Results for point defects in crystals that contain nickel: maximum atomic spin moment and gap between filled and empty levels

Below you will find maximum atomic spin moment and gap between filled and empty levels of 12 point defects in crystals that contain nickel. The numbers come from HSE06 calculations run in VASP 6.6.1. We did not relax the structures in this step. That had already been done with PBEsol.

\begin{tabular}{lrrrr}
\hline
crystal & crystal structure & defect & max. spin moment of an atom (μB) & gap between filled and empty levels (eV) \\
\hline
MgNiO3 & R-3 & O vacancy, cell of 39 atoms & 0.8 & 2.31 \\
BaNiO3 & P6\_3mc & Co-doped, cell of 30 atoms & 1.0 & 2.50 \\
RbNiCl3 & P6\_3/mmc & Rb vacancy, cell of 29 atoms & 1.6 & 0.08 \\
NiCN2 & Cmcm & C-on-N antisite, cell of 32 atoms & 1.6 & 0.00 \\
NiO & R-3m & Ca-doped, cell of 28 atoms & 1.7 & 4.48 \\
ZnNi3O4 & R-3m & Zn vacancy, cell of 31 atoms & 1.7 & 0.00 \\
Ni2SiO4 & spinel & Sb-doped, cell of 28 atoms & 1.7 & 0.73 \\
V2NiTe2O10 & P-1 & O vacancy (next to 1 Ni and 2 Te), cell of 29 atoms & 1.7 & 1.47 \\
NiAs2O4 & P4\_2/mbc & As vacancy, cell of 27 atoms & 1.7 & 1.11 \\
Mg3NiF8 & P2/m & 6.25\% O & 1.8 & 2.74 \\
MnNiCl4 & – & 25\% In, sheet & 4.5 & 0.47 \\
Mn3NiF8 & P2/m & Ni-on-Mn antisite (site 2 of 2), cell of 24 atoms & 4.6 & 4.34 \\
\hline
\end{tabular}

Knowing the maximum atomic spin moment of a crystal here tells you little about its gap between filled and empty levels.